The table below gives the change in volume per atom and distance to the site's neighbours of 11 point defects in crystals that contain copper, all calculated with PET-OMat-S in UPET 0.3.1.

```
crystal     crystal structure                      defect  change in volume (%)  mean distance to neighbours (Å)
Li2CuW2O8                 P-1                     12.5% N                  -0.3                            1.940
Ti2CuS4                spinel  Fe-doped, cell of 28 atoms                   0.1                            2.236
CuBS2                   I-42d                    6.25% Zn                   0.4                            2.327
Cu2ZnSnS4                 I-4  Ti-doped, cell of 40 atoms                   1.1                            2.339
Cu2ZnSnSe4                I-4  Mo-doped, cell of 32 atoms                   2.5                            2.426
Cu2S                 I4_1/amd  Cl-doped, cell of 24 atoms                   1.2                            2.429
CoCu2                fluorite                    12.5% Ru                   1.5                            2.467
Fe2Co3Cu3                P4mm                    16.7% Zn                   1.0                            2.552
LaCu5                  P6/mmm                    3.33% Au                   1.2                            2.660
LiCuBr2                Pmn2_1                    12.5% Cd                   3.5                            2.823
LuInCu2               Heusler                    12.5% Ag                   2.4                            2.900
```

In most cases, the crystal with the larger distance to the site's neighbours also has the larger change in volume per atom. Compare LaCu5 with 3.33% Au with Mo-doped Cu2ZnSnSe4: distance to the site's neighbours 2.660 Å against 2.426 Å, change in volume per atom 1.2 % against 2.5 %. The distance to the site's neighbours of LaCu5 with 3.33% Au is larger, and still its change in volume per atom is smaller. LuInCu2 with 12.5% Ag has the largest distance to the site's neighbours in the table (2.900 Å). The smallest distance to the site's neighbours belongs to Li2CuW2O8 with 12.5% N (1.940 Å).